Crystals of space group P6_3/mmc compared by maximum atomic spin moments

Calculations with HSE06 in VASP supplied the maximum atomic spin moments for the 11 crystals of space group P6_3/mmc listed here. The atomic positions and cell shapes come from a prior relaxation at the r2SCAN level. The column for mean atomic mass stands apart from the others, since it is obtained from the formula alone.

```
crystal  mean atomic mass (u)  max. spin moment of an atom (μB)
RbCuCl3                 51.07                              0.54
BaCoO3                  48.85                              0.93
MgVN2                   25.82                              1.06
RbNiCl3                 50.10                              1.65
CsNiCl3                 59.59                              1.65
RbCoCl3                 50.15                              2.67
RbVBr3                  75.22                              2.67
BaMnO3                  48.05                              2.94
RbFeCl3                 49.53                              3.64
YFeO3                   38.55                              4.22
CsMnI3                 113.71                              4.52
```

Knowing the mean atomic mass of one of these crystals says little about its maximum atomic spin moment. The spread in maximum atomic spin moment is bounded by RbCuCl3, at 0.54 μB, and CsMnI3, at 4.52 μB. Similar mean atomic masses of 50.10 u and 49.53 u conceal a clear difference in maximum atomic spin moment between RbNiCl3 and RbFeCl3: 1.65 μB compared with 3.64 μB.